### Computed elastic constant C13, Poisson's ratio and bulk modulus for a set of crystals of space group P3m1

The table below lists the elastic constant C13, Poisson's ratio and bulk modulus of 19 crystals of space group P3m1, all calculated with SevenNet-0+D3(BJ) in SevenNet.

| crystal | C13 (GPa) | Poisson's ratio | bulk modulus (GPa) |
|---|---|---|---|
| Ga8Se5S3 | 7 | 0.2859 | 27.5 |
| Ga3InS4 | 8 | 0.3008 | 30.6 |
| Ga6In2Se5S3 | 11 | 0.2946 | 30.8 |
| Ga3InSe4 | 11 | 0.2884 | 30.9 |
| Al4Te2SeS | 20 | 0.3234 | 33.6 |
| MgHgTe2 | 31 | 0.3978 | 39.9 |
| Sn3Se5S | 24 | 0.3429 | 40.2 |
| CdHgTeS | 36 | 0.4442 | 43.4 |
| AlGa3In2Sb6 | 34 | 0.3595 | 45.1 |
| Cd4TeSeS2 | 39 | 0.3969 | 49.6 |
| MgZnCd2Se4 | 36 | 0.3831 | 50.0 |
| AlGaSbAs | 38 | 0.3439 | 56.1 |
| MgZnCd2S4 | 44 | 0.3621 | 60.6 |
| Al3SbAs2 | 41 | 0.3404 | 62.5 |
| MgZnCd2O4 | 89 | 0.3912 | 108.2 |
| AlGa3In2N6 | 105 | 0.3109 | 168.9 |
| Y3ScAl4In4N12 | 114 | 0.3191 | 177.9 |
| YSc3Al4In4N12 | 107 | 0.3107 | 179.4 |
| ScAlInN3 | 107 | 0.3033 | 188.7 |

In this set, no crystal exceeds Y3ScAl4In4N12 in elastic constant C13 (114 GPa), and none falls below Ga8Se5S3 (7 GPa). As a rule, crystals with a higher bulk modulus also tend to have a higher elastic constant C13, though the tendency is not strict. Compare ScAlInN3 with Y3ScAl4In4N12. Although ScAlInN3 has the higher bulk modulus (188.7 GPa versus 177.9 GPa), its elastic constant C13 of 107 GPa is lower than that of Y3ScAl4In4N12, which is 114 GPa. Along MgZnCd2O4 89 GPa, MgZnCd2S4 44 GPa, MgZnCd2Se4 36 GPa, in which one element descends its group of the periodic table, the elastic constant C13 goes down with every step.